# Overview of crystals of space group R3m with calculated formation energy, Poisson's ratio, longitudinal speed of sound and elastic constant C33

Below are 18 crystals of space group R3m, each with its formation energy, Poisson's ratio, longitudinal speed of sound and elastic constant C33 as calculated with PET-OMat-S in UPET.

| crystal | formation energy (eV/atom) | Poisson's ratio | longitudinal speed of sound (km/s) | C33 (GPa) |
|---|---|---|---|---|
| Mg5Se4S | -1.28 | 0.3475 | 4.74 | 77.8 |
| Zn5SeS4 | -0.79 | 0.2898 | 5.08 | 129.0 |
| Nb4CrCN4 | -0.76 | 0.2879 | 7.22 | 371.3 |
| Hf3VWC5 | -0.66 | 0.2231 | 6.44 | 475.1 |
| Mg2Zn5CdTe8 | -0.56 | 0.3101 | 3.53 | 74.9 |
| Ta2Nb3V2C7 | -0.52 | 0.2447 | 7.59 | 488.0 |
| ZnCd4Te4Se | -0.48 | 0.3274 | 3.21 | 65.4 |
| HfNb2CrC4 | -0.44 | 0.2437 | 7.20 | 401.9 |
| V2NiPtSi2 | -0.40 | 0.3400 | 5.55 | 263.1 |
| Co2Ni2RuSi10 | -0.39 | 0.3613 | 6.45 | 225.9 |
| MnGaPtOs | -0.19 | 0.3423 | 4.50 | 352.5 |
| AlIn6Sb5As2 | -0.14 | 0.2923 | 3.58 | 80.8 |
| CrCdTe2 | -0.14 | 0.3994 | 3.05 | 50.5 |
| Ta3WMo3 | -0.14 | 0.3418 | 4.90 | 329.6 |
| Co3Ni3Ru | 0.09 | 0.2681 | 5.86 | 363.5 |
| Ge2SnN4 | 0.11 | 0.2303 | 7.23 | 394.2 |
| Si8GeC | 0.19 | 0.2388 | 7.75 | 207.6 |
| Ge3Sn2Pb2C | 0.50 | 0.2952 | 3.36 | 87.0 |

The highest elastic constant C33 belongs to Ta2Nb3V2C7 (488.0 GPa), the lowest to CrCdTe2 (50.5 GPa). In general, the elastic constant C33 rises with the longitudinal speed of sound, although not in every case. The tendency does not hold between Si8GeC and Hf3VWC5: the longitudinal speed of sound is 7.75 km/s for Si8GeC and 6.44 km/s for Hf3VWC5, but the elastic constant C33 is 207.6 GPa for Si8GeC and 475.1 GPa for Hf3VWC5, so Si8GeC has the lower elastic constant C33. The longitudinal speed of sound hardly separates Hf3VWC5 (6.44 km/s) from Co2Ni2RuSi10 (6.45 km/s), while the elastic constant C33 does: 475.1 GPa against 225.9 GPa. Among the 3 crystals that contain cadmium, the mean elastic constant C33 is 63.6 GPa, against 283.2 GPa for all other entries.